For 14 crystals of three elements, we calculated elastic constant C33 and density with GFN1-xTB in tblite. The results are in the table.

```
crystal           C33 (GPa)  density (g/cm³)
Ge4Sn5Pb (R3m)           92              5.9
Ge4SnC3 (P3m1)          242              5.8
TaSi4C5 (P3m1)          377              5.0
Si3Ge6Sn5 (R3m)         102              4.9
Si2GeSn3 (I-4m2)         79              4.8
Ga3AlAs4 (P3m1)         115              4.8
HfSi4C5 (P3m1)          343              4.7
In6AsP5 (R3)            120              4.7
Si5Ge2Pb (R3m)          117              4.1
Si4Ge5Sn (I-4)          113              4.1
Si5SnN8 (I-4)           242              4.0
AlGa2P3 (I-4m2)         104              3.2
Al6AsP5 (P-4m2)         101              2.5
Al6GaP7 (R3m)           135              2.5
```

Knowing the elastic constant C33 of a crystal here does not tell much about its density. Si3Ge6Sn5 and AlGa2P3 have nearly the same elastic constant C33 (102 GPa and 104 GPa). Their density differs clearly: 4.9 g/cm³ against 3.2 g/cm³. The mean density is 3.2 g/cm³ for the 4 crystals that contain phosphorus and 4.8 g/cm³ for the rest.